# Degree of spin polarisation near the Fermi level and net spin moment per atom of crystals that contain cobalt

Calculated degree of spin polarisation near the Fermi level and net spin moment per atom for 19 crystals that contain cobalt. Method: LDA. Code: CP2K 2026.2. Before these runs, all structures were relaxed with PBEsol.

```
crystal	structure	degree of spin polarisation (%)	net moment per atom (μB)
FeCo3	P2/m	68.29	1.9
Co2CuAg3	P2/m	68.18	0.6
Fe5Co3	Im-3m	24.84	2.3
CoH2O2	Cm	99.52	0.6
Mn2GaCo4Pb	R-3m	47.49	1.2
Fe2CoNi	P2/m	67.29	1.9
Fe2CoCuB4	Imm2	42.38	0.2
CoNiSi2	Pmm2	19.71	0.1
GaFe2Co3	P4/mmm	21.89	1.6
K3CoF6	Fm-3m	100.00	0.4
Co8GeN	P-42m	40.15	0.9
LaCo5	P6/mmm	80.38	1.2
Co4N	P-43m	29.31	0.8
Fe2Co4Ni	C2/m	68.23	1.8
Mn2GaCo4Sn	R-3m	58.33	1.2
Co2B	I4/mcm	52.29	0.7
FeCoB2	Amm2	37.17	0.2
Co3Ag	Pmmm	71.84	1.3
CoCu2SnS4	I-42m	56.39	0.3
```

Sorting by net spin moment per atom says little about degree of spin polarisation near the Fermi level here.